This update covers 12 crystals of three elements, with the volume per atom and net spin moment per atom of each calculated with PBEsol in Quantum ESPRESSO 7.5.

\begin{tabular}{lrr}
\hline
crystal & volume per atom (Å³) & net moment per atom (μB) \\
\hline
MnGaCo2 (Heusler) & 11.15 & 1.03 \\
Ti3VO8 (Cm) & 11.70 & 0.08 \\
Mn3Hg2O8 (C2/m) & 11.56 & 0.69 \\
TaMnSi (P-62m) & 13.31 & 0.21 \\
FeCo2Ni (P4/mmm) & 10.58 & 1.60 \\
Li8VO6 (R-3) & 8.03 & 0.07 \\
RuPbO3 (cubic perovskite) & 12.13 & 0.25 \\
MnN2O6 (Pa-3) & 12.38 & 0.56 \\
MnAgO2 (P6\_3/mmc) & 11.29 & 0.57 \\
MnGaPt2 (Heusler) & 14.40 & 1.02 \\
ZnCo2Sn (P4/mmm) & 12.95 & 0.08 \\
MgCr2O4 (I4\_1/amd) & 10.18 & 0.00 \\
\hline
\end{tabular}

We see no clear relation between the volume per atom and the net spin moment per atom in this table. Averaged over the 7 crystals that contain oxygen, the volume per atom is 11.04 Å³. The other crystals average 12.48 Å³. None of the other crystals reaches the volume per atom of MnGaPt2, which is 14.40 Å³, and none goes below that of Li8VO6, which is 8.03 Å³.